Table of maximum atomic spin moment and band gap for crystals of space group R3c that contain oxygen

For 9 crystals of space group R3c that contain oxygen the calculated maximum atomic spin moment and band gap are given below. The calculations used HSE06 and were run in VASP. The structures used here come from earlier relaxations with r2SCAN.

| crystal | max. spin moment of an atom (μB) | band gap (eV) |
|---|---|---|
| HfNiO3 | 1.69 | 5.200 |
| ZrNiO3 | 1.69 | 5.102 |
| CrBiO3 | 2.82 | 3.460 |
| TiNiO3 | 1.68 | 3.986 |
| AlFeO3 | 4.22 | 3.121 |
| TiAlO3 | 0.92 | 0.000 |
| InFeO3 | 4.24 | 3.046 |
| NiSnO3 | 1.70 | 2.937 |
| VInO3 | 1.87 | 2.085 |

Of all entries, HfNiO3 shows the largest band gap (5.200 eV) and TiAlO3 the smallest (0.000 eV). There is no clear link between band gap and maximum atomic spin moment in this set.